Tellurium-doped crystals: change in volume per atom and distance to the site's neighbours

MACE-MPA-0 calculations in MACE gave the change in volume per atom and distance to the site's neighbours listed here for 17 tellurium-doped crystals.

| crystal | crystal structure | defect | change in volume (%) | mean distance to neighbours (Å) |
|---|---|---|---|---|
| TiCoSb | R3m | Te-doped, −2% biaxial strain in the (111) plane, cell of 24 atoms | -0.577 | 2.510 |
| LiI | NiAs type | Te-doped, cell of 48 atoms | -0.197 | 2.723 |
| AlSb | wurtzite | Te-doped, −0.75% biaxial strain in the (0001) plane, cell of 36 atoms | -0.037 | 2.749 |
| Ga2SbAs | R3m | Te-doped, cell of 28 atoms | 0.216 | 2.738 |
| Ga2InSb2As | P3m1 | Te-doped, cell of 24 atoms | 0.233 | 2.859 |
| MgSe | zinc blende | Te-doped, cell of 54 atoms | 0.906 | 2.756 |
| InP | zinc blende | Te-doped, cell of 32 atoms | 0.906 | 2.703 |
| Cs2PtCl6 | Fm-3m | Te-doped, cell of 36 atoms | 1.094 | 2.588 |
| Cd2SeS | P3m1 | Te-doped, cell of 36 atoms | 1.151 | 2.811 |
| KSbSe2 | P2/c | Te-doped, cell of 32 atoms | 1.169 | 2.830 |
| KNa4CuSb2 | R-3m | Te-doped, cell of 32 atoms | 1.583 | 2.489 |
| Ga5SbAs4 | Cm | Te-doped, cell of 30 atoms | 1.743 | 2.730 |
| LiBr | I4/mmm | Te-doped, +2% biaxial strain in the (001) plane, cell of 32 atoms | 1.754 | 2.883 |
| GaP | wurtzite | Te-doped, cell of 36 atoms | 1.838 | 2.678 |
| SiC | P3m1 | Te-doped, cell of 40 atoms | 1.874 | 2.063 |
| Li4Br3Cl | Pm-3m | Te-doped, cell of 32 atoms | 5.632 | 2.823 |
| Li3BrCl2 | Immm | Te-doped, cell of 30 atoms | 5.970 | 2.838 |

The change in volume per atom ranges from -0.577 % for Te-doped TiCoSb to 5.970 % for Te-doped Li3BrCl2. These data show no clear trend of distance to the site's neighbours with change in volume per atom. Mean change in volume per atom: 4.452 % for the 3 crystals that contain bromine, 0.850 % for the rest.